We calculated the volume per atom, effective hole mass, band gap and effective electron mass of 18 crystals that contain zinc. The method was r2SCAN, and the runs were done in VASP.

```
crystal         structure  volume per atom (Å³)  hole mass (mₑ)  band gap (eV)  electron mass (mₑ)
Zn4AlGaO7        P6_3/mmc                 10.92           1.072           1.66                 0.3
TiZnN2              I-42d                 12.00           0.966           1.98                 0.7
ZnBe2F6              C222                 14.85           3.817           6.65                 0.8
Zn3Sn2O5             Imm2                 15.50           1.028           1.80                 0.5
Zn2BeSe2S            Imm2                 19.76           0.375           2.65                 0.2
Zn3SeS2                R3                 20.59           0.425           2.36                 0.2
Zn2SeS                R3m                 21.10           0.334           2.04                 0.2
Mg3Zn3As4           P-42m                 21.61           0.189           0.39                 0.2
Zn3Se2S             I-4m2                 21.62           0.342           2.07                 0.1
Zn2BeHg3S6             Cm                 21.73           0.353           0.91                 0.1
Zn4TeSe2S              P1                 23.29           0.324           1.35                 0.1
Zn2Hg2SeS3            R3m                 23.54           0.216           0.57                 0.1
ZnCd3S4                Pm                 23.87           0.463           1.74                 0.2
Zn2Cd9HgS12            Cm                 24.44           0.403           1.50                 0.2
Zn6Te5O              P31m                 24.97           0.250           0.44                 0.1
ZnCd6HgSe8             P1                 28.16           0.226           0.87                 0.1
Mg3ZnCd4Te5Se3         Pm                 31.12           0.386           1.43                 0.1
MgZnCd2Te4           P3m1                 33.22           0.303           1.48                 0.1
```

In the table, MgZnCd2Te4 has the largest volume per atom. That value is 33.22 Å³. At the other end sits Zn4AlGaO7, with 10.92 Å³. The volume per atom and the effective electron mass tend to go opposite ways. A larger volume per atom usually comes with a smaller effective electron mass. There can be exceptions. Not every pair follows this. For Zn2Cd9HgS12, the volume per atom is 24.44 Å³, above the 21.62 Å³ of Zn3Se2S. But the effective electron mass of Zn2Cd9HgS12 is 0.2 mₑ, which is larger than the 0.1 mₑ of Zn3Se2S. ZnCd3S4 and Zn2BeHg3S6 are another case. Compare the volume per atom first: 23.87 Å³ for ZnCd3S4 and 21.73 Å³ for Zn2BeHg3S6. So ZnCd3S4 has the larger volume per atom. Now the effective electron mass: 0.2 mₑ for ZnCd3S4 and 0.1 mₑ for Zn2BeHg3S6. So the effective electron mass of ZnCd3S4 is larger, which goes against the tendency. Look at the 5 crystals that contain cadmium. On average their volume per atom is 28.16 Å³. For the rest it is 19.34 Å³.